**Maximum zone-centre phonon frequency without LO shift, volume per atom and density of crystals of four elements**

All of the numbers in the following table come from calculations with PET-MAD-S 1.6+D3(BJ), run in UPET. They give the maximum zone-centre phonon frequency without LO shift, volume per atom and density of 17 crystals of four elements.

| crystal | max. phonon at Γ, no LO shift (cm⁻¹) | volume per atom (Å³) | density (g/cm³) |
|---|---|---|---|
| ZrHf2TiO8 (C222) | 823 | 13.4 | 6.5 |
| Li2VBiO6 (R3) | 780 | 10.1 | 6.1 |
| YAl2GaN4 (Pmm2) | 736 | 10.3 | 5.4 |
| Al4TeSe2S (R3m) | 451 | 25.4 | 3.5 |
| NaGaTeS (R3m) | 442 | 28.9 | 3.6 |
| AlAuSeS (Cc) | 440 | 22.3 | 6.2 |
| Cu2WSe2S2 (Cmm2) | 439 | 22.7 | 5.6 |
| AlIn4Sb2P3 (R3m) | 418 | 27.7 | 4.9 |
| LiZrAlPd (F-43m) | 401 | 15.6 | 6.1 |
| Al2Se2BrCl (Pmm2) | 398 | 22.5 | 4.0 |
| MgCdHgS3 (P3m1) | 388 | 24.3 | 4.9 |
| Zr2HfSe3S3 (P3m1) | 321 | 23.9 | 5.4 |
| W3MoTe4Se4 (Pmm2) | 315 | 23.4 | 8.7 |
| Cd2Hg2SeS3 (Pmm2) | 274 | 26.2 | 6.4 |
| Sb4Te4SeS (Cm) | 229 | 30.2 | 6.1 |
| GaSb3Te2Se4 (Cm) | 206 | 27.3 | 6.1 |
| BiSb3Te5Se (R3m) | 186 | 32.2 | 6.7 |

Reading down the column, we find that the maximum zone-centre phonon frequency without LO shift is highest for ZrHf2TiO8, at 823 cm⁻¹, and lowest for BiSb3Te5Se, at 186 cm⁻¹. As a rule of thumb for this table, a higher maximum zone-centre phonon frequency without LO shift mostly comes with a smaller volume per atom, even if not every pair of crystals follows it. We should not expect the rule to hold for every pair. For NaGaTeS and W3MoTe4Se4, the maximum zone-centre phonon frequency without LO shift values are 442 cm⁻¹ and 315 cm⁻¹, so NaGaTeS has the higher one, but the volume per atom values are 28.9 Å³ and 23.4 Å³, and the volume per atom of NaGaTeS is larger. A second exception comes from Al4TeSe2S and LiZrAlPd. Of the two, Al4TeSe2S has the higher maximum zone-centre phonon frequency without LO shift, 451 cm⁻¹ against 401 cm⁻¹, yet its volume per atom of 25.4 Å³ is larger than the 15.6 Å³ of LiZrAlPd.